The following table gives calculated band gap, density and volume per atom for 8 crystals of space group Cccm. The calculations used PBEsol and were carried out in Quantum ESPRESSO. The mean atomic mass is listed for reference only. It is taken from the formula and was not calculated.

\begin{tabular}{lrrrr}
\hline
crystal & band gap (eV) & density (g/cm³) & volume per atom (Å³) & mean atomic mass (u) \\
\hline
YSc2InN4 & 0.71 & 5.9 & 12.326 & 44 \\
SrAl2Se4 & 2.99 & 4.2 & 26.018 & 65 \\
HfCoNiSi2 & 0.00 & 9.0 & 13.068 & 70 \\
BeS2 & 1.05 & 2.0 & 20.594 & 24 \\
SrIn2Se4 & 1.65 & 5.3 & 28.465 & 90 \\
SrGa2Se4 & 1.71 & 4.9 & 26.054 & 78 \\
CuS & 0.00 & 4.6 & 17.380 & 48 \\
Al4CuAu & 0.00 & 6.5 & 15.799 & 61 \\
\hline
\end{tabular}

Sorting by band gap and by volume per atom gives broadly similar orders, since crystals with a larger band gap tend to have a larger volume per atom. A counterexample: YSc2InN4 (band gap 0.71 eV, volume per atom 12.326 Å³) and CuS (band gap 0.00 eV, volume per atom 17.380 Å³). The band gap of YSc2InN4 is larger, yet its volume per atom is smaller. The mean volume per atom is 26.846 Å³ among the 3 crystals that contain selenium and 15.833 Å³ among those that do not.